# Crystals of three elements compared by heat capacity at 300 K, elastic constant C11 and mean nearest-neighbour distance

Using UPET 0.3.1 at the PET-OMAD-S level, we have calculated the heat capacity at 300 K, elastic constant C11 and mean nearest-neighbour distance of 8 crystals of three elements, and the table below sets them side by side.

| crystal | isobaric heat capacity at 300 K (J/(K·mol of atoms)) | C11 (GPa) | mean nearest-neighbour distance (Å) |
|---|---|---|---|
| TaMoN (P4/nmm) | 20.48 | 482 | 2.18 |
| Ba2SbCl (R-3m) | 25.56 | 46 | 3.37 |
| Y3AlC (Pm-3m) | 22.95 | 181 | 2.62 |
| InAlSb2 (P-4m2) | 23.53 | 85 | 2.71 |
| AlCuAg (P3m1) | 23.44 | 174 | 2.59 |
| ZrRuSb (half-Heusler) | 24.30 | 180 | 2.71 |
| ScCuAs2 (P4/nmm) | 23.98 | 178 | 2.60 |
| IrSbTe (P2_13) | 24.04 | 243 | 2.65 |

On the whole, crystals with a larger mean nearest-neighbour distance also tend to have a higher heat capacity at 300 K, although the trend is not without exceptions. Looking closely, InAlSb2 and IrSbTe do not fit the pattern. The mean nearest-neighbour distance is 2.71 Å for InAlSb2 and 2.65 Å for IrSbTe, while the heat capacity at 300 K is 23.53 J/(K·mol of atoms) for InAlSb2 and 24.04 J/(K·mol of atoms) for IrSbTe, so the heat capacity at 300 K of InAlSb2 is lower.